The values in the table are computed ones: the effective electron masses of 11 crystals that contain cadmium, from revPBE runs in SIESTA 5.4.2. The mean atomic mass is included for reference and is simply worked out from the formula of each crystal.

```
crystal      structure  electron mass (mₑ)  mean atomic mass (u)
CdSi2PbO7           C2                0.35                    44
Cd4Pb2TeS5        P3m1                0.29                    96
GaInCdSe4          I-4                0.14                    88
Mg2ZnCdSe4          Pm                0.15                    68
ZnBeCd2Se4          Pm                0.11                    77
Mg2ZnCd3O6        C2/m                0.17                    46
HfCdSi2O7           C2                0.50                    42
CdRh2O4         spinel                0.55                    55
Zn3Cd2TeSe4       Imm2                0.07                    86
BeCd2HgS4           Pm                0.16                    70
TiCdSi2O7           C2                2.08                    30
```

The largest effective electron mass belongs to TiCdSi2O7 (2.08 mₑ), the smallest effective electron mass to Zn3Cd2TeSe4 (0.07 mₑ). The effective electron mass and the mean atomic mass broadly run against each other here. Where the effective electron mass is larger, the mean atomic mass is mostly lower.

Compare Cd4Pb2TeS5 with Mg2ZnCdSe4. Although Cd4Pb2TeS5 has a larger effective electron mass (0.29 mₑ versus 0.15 mₑ), its mean atomic mass is higher (96 u versus 68 u). A further exception is CdRh2O4 compared with CdSi2PbO7: CdRh2O4 has the larger effective electron mass (0.55 mₑ against 0.35 mₑ), yet its mean atomic mass is higher (55 u against 44 u). Averaged over the 3 crystals that contain silicon, the effective electron mass is 0.98 mₑ. For the remaining crystals the average is 0.21 mₑ.